We calculated the minimum direct gaps for 9 crystals that contain strontium with PW91 in Quantum ESPRESSO. The results are given in the table. Before these calculations, the crystal structures had been relaxed with PBE. We obtained the mean atomic mass from the formula of each crystal, not from the calculations.

```
crystal	structure	minimum direct gap (eV)	mean atomic mass (u)
SrMgH4	Cmc2_1	3.314	19.3
SrMgF4	Cmc2_1	6.835	31.3
SrCaTi2O6	Cmcm	2.075	31.9
SrMgCl4	Cmc2_1	4.950	42.3
Sr2TiSnO6	P4/mmm	2.315	43.8
Sr2TiSnO6	I4/m	2.841	43.8
SrCl2	rutile	5.280	52.8
BaSrHf2O6	P4/mmm	4.036	67.8
Rb2SrPbBr6	P2_1/c	2.638	94.5
```

The minimum direct gap was largest for SrMgF4 and smallest for SrCaTi2O6, with values of 6.835 eV and 2.075 eV. In this table, the minimum direct gap and the mean atomic mass showed no clear relation to each other. For the 3 entries that contain titanium, the mean minimum direct gap came to 2.410 eV, whereas the other entries gave 4.509 eV.

Calculations of this kind did not show whether all of these crystals can be made, and some of them exist only on paper.